This table gives calculated outward shift of the neighbours, maximum shift of a host atom and density of states near the Fermi level for 8 aluminium vacancies. The calculations used r2SCAN and were run in VASP 6.6.1.

\begin{tabular}{lrrrrr}
\hline
crystal & crystal structure & defect & mean outward shift of neighbours (Å) & max. shift of a host atom (Å) & DOS within 0.4 eV of the Fermi level (states/eV per atom) \\
\hline
Al5W & P6\_322 & Al vacancy (site 1 of 3), cell of 47 atoms & -0.043 & 0.10 & 0.20 \\
SrAl4 & I4/mmm & Al vacancy (5-fold site), cell of 44 atoms & -0.151 & 0.16 & 0.29 \\
Al2Cu & antifluorite & Al vacancy, cell of 23 atoms & 0.029 & 0.03 & 0.32 \\
Ta3Al5 & P4/mmm & Al vacancy (next to 8 Al and 4 Ta), cell of 31 atoms & -0.023 & 0.06 & 0.35 \\
Ti3Al8Mo & Imm2 & Al vacancy (site 1 of 8), cell of 23 atoms & -0.045 & 0.09 & 0.48 \\
AlIr & R-3m & Al vacancy, cell of 31 atoms & -0.025 & 0.08 & 0.49 \\
AlRu & CsCl type & Al vacancy, cell of 31 atoms & -0.075 & 0.07 & 0.81 \\
TiAl & WC type & Al vacancy, cell of 35 atoms & 0.023 & 0.03 & 1.03 \\
\hline
\end{tabular}

By outward shift of the neighbours, the Al vacancy in Al2Cu comes out on top with 0.029 Å and the Al vacancy in SrAl4 at the bottom with −0.151 Å. The outward shift of the neighbours mostly goes down as the maximum shift of a host atom goes up. The Al vacancy in Al5W and the Al vacancy in AlRu run the other way. The maximum shift of a host atom of the Al vacancy in Al5W, at 0.10 Å, is larger than the 0.07 Å of the Al vacancy in AlRu, yet the outward shift of the neighbours of the Al vacancy in Al5W is larger, at −0.043 Å against −0.075 Å.